Films with (100) faces: surface energy and mean nearest-neighbour distance

For 15 films with (100) faces, the surface energy and mean nearest-neighbour distance were calculated with MACE-MPA-0. The calculations were done in MACE. The table shows the results.

| crystal | crystal structure | film | surface energy (J/m²) | mean nearest-neighbour distance (Å) |
|---|---|---|---|---|
| LaScSb(100) | I4/mmm | 9.0 Å | 0.833 | 3.1166 |
| SrAl4(100) | I4/mmm | 6.7 Å | 0.852 | 2.8061 |
| HfTi2(100) | C2/m | 5.3 Å | 1.901 | 2.7375 |
| Pt3W(100) | I4/mmm | 9.8 Å | 2.207 | 2.7107 |
| YGa3Pt(100) | I-4m2 | 6.1 Å | 1.095 | 2.6574 |
| CuPd3(100) | I4/mmm | 3.8 Å | 1.462 | 2.6341 |
| Al3Ru4Mo(100) | I4/mmm | 6.4 Å | 2.409 | 2.5955 |
| PdPtGe2(100) | Pmn2_1 | 7.4 Å | 1.073 | 2.5004 |
| PdSi(100) | Pnma | 13.9 Å | 1.488 | 2.4526 |
| ThFe2Si2(100) | I4/mmm | 6.0 Å | 1.872 | 2.3852 |
| CoNiSi4(100) | P4/nmm | 5.6 Å | 1.413 | 2.3040 |
| Li2MgZrO4(100) | I-4m2 | 4.2 Å | 0.711 | 2.0612 |
| NbVO4(100) | P-42_1m | 7.1 Å | 0.945 | 1.9311 |
| LaNiBN(100) | P4/nmm | 3.7 Å | 1.213 | 1.8022 |
| SiC(100) | Pmma | 6.0 Å | 1.576 | 1.7504 |

Al3Ru4Mo(100) has a surface energy of 2.409 J/m². This is the highest surface energy in the table. Li2MgZrO4(100) has the lowest surface energy, at 0.711 J/m². I could not find a clear trend between the surface energy and the mean nearest-neighbour distance in this table.